For each of the 8 crystals of space group Amm2 that contain iron below, the formation energy and mean nearest-neighbour distance were calculated with PBEsol, using GPAW.

| crystal | formation energy (eV/atom) | mean nearest-neighbour distance (Å) |
|---|---|---|
| Fe3Mo3Sn2 | 0.140 | 2.59 |
| ZrNbFe2 | -0.055 | 2.56 |
| GaFe4Os2Sn | 0.144 | 2.53 |
| Fe4Ge7Sn | -0.134 | 2.50 |
| Fe2CoMo3B3 | -0.433 | 2.21 |
| FeCo2Mo3B3 | -0.429 | 2.21 |
| FePtB2 | -0.148 | 2.02 |
| FeNiB2 | -0.382 | 1.95 |

The largest mean nearest-neighbour distance here belongs to Fe3Mo3Sn2 (2.59 Å), and the smallest to FeNiB2 (1.95 Å). As a rule, though not always, a higher formation energy comes with a larger mean nearest-neighbour distance. FeNiB2 and Fe2CoMo3B3 run against this trend. The formation energy of FeNiB2 is higher (-0.382 eV/atom versus -0.433 eV/atom), while its mean nearest-neighbour distance is smaller (1.95 Å versus 2.21 Å).